We calculated formation energy, density and band gap for 15 crystals of three elements with PBE+D3(BJ), using Quantum ESPRESSO. The table gives the results.

```
crystal           formation energy (eV/atom)  density (g/cm³)  band gap (eV)
NaHS (P2_1/m)                         -0.788              1.9          3.349
Mg2SbI (R3m)                          -0.499              3.5          0.367
AlHO2 (Pnnm)                          -2.324              3.6          6.085
Cd2Br3Cl (Fmm2)                       -1.044              4.3          2.452
LiAlTe2 (Amm2)                        -0.475              4.8          0.000
Ge2P2Te (P-3m1)                        0.096              4.9          0.000
BiSb3S6 (R3m)                         -0.374              5.3          0.269
Cd2AsI (P3m1)                         -0.269              5.3          0.000
AlBSb2 (P-3m1)                         0.370              5.3          0.000
NaSbTe2 (P4/mmm)                      -0.360              5.7          0.000
ZnPb2I6 (P3m1)                        -0.849              6.1          1.411
NaBiO2 (P4mm)                         -1.278              7.2          0.964
Hg6SeS5 (P3m1)                        -0.185              7.5          0.000
PbBi6Te10 (R-3m)                      -0.249              8.0          0.303
Hg2SiO4 (Fddd)                        -1.388              8.0          1.491
```

The highest formation energy is found for AlBSb2 and the lowest formation energy for AlHO2, at 0.370 eV/atom and -2.324 eV/atom. The band gap and the formation energy largely run against each other: a larger band gap usually comes with a lower formation energy. One exception is PbBi6Te10 compared with LiAlTe2: its band gap is larger (0.303 eV against 0.000 eV), but its formation energy is higher (-0.249 eV/atom against -0.475 eV/atom).